## Formation energy, band gap and mean nearest-neighbour distance across crystals that contain tantalum

This table brings together 10 crystals that contain tantalum and reports their formation energy, band gap and mean nearest-neighbour distance, which we compute with vdW-DF2 in SIESTA 5.4.2. The formula alone determines the mean atomic mass, so this column is not a calculated result.

| crystal | structure | mean atomic mass (u) | formation energy (eV/atom) | band gap (eV) | mean nearest-neighbour distance (Å) |
|---|---|---|---|---|---|
| ScTaSi2O8 | I-4m2 | 34 | -3.23 | 3.270 | 1.7345 |
| Ta2Zn2O7 | C2/m | 55 | -2.73 | 3.384 | 1.9135 |
| Ta2O5 | Pbam | 63 | -3.14 | 2.877 | 1.8908 |
| TiTaC2 | R-3m | 63 | -0.83 | 0.000 | 2.2382 |
| Ta3RhO8 | P2/m | 64 | -2.68 | 0.000 | 1.9942 |
| ZrTaC2 | R-3m | 74 | -0.84 | 0.000 | 2.3161 |
| HfTaC2 | R-3m | 96 | -0.87 | 0.000 | 2.3072 |
| TaCu | NiAs type | 122 | 0.59 | 0.000 | 2.5254 |
| TaCu | R-3m | 122 | 0.23 | 0.000 | 2.8468 |
| TaCu | CsCl type | 122 | 0.19 | 0.000 | 2.7468 |

- ScTaSi2O8 has the smallest mean nearest-neighbour distance of the set and TaCu (R-3m) the largest, with 1.7345 Å and 2.8468 Å.
- The mean atomic mass and the mean nearest-neighbour distance mostly rise together in this table.
- Ta2O5 and Ta2Zn2O7 run against this trend: Ta2O5 has the higher mean atomic mass (63 u against 55 u), yet its mean nearest-neighbour distance is smaller, 1.8908 Å against 1.9135 Å.
- The mean nearest-neighbour distance shows no steady trend as one element descends its group: TiTaC2 2.2382 Å, ZrTaC2 2.3161 Å, HfTaC2 2.3072 Å.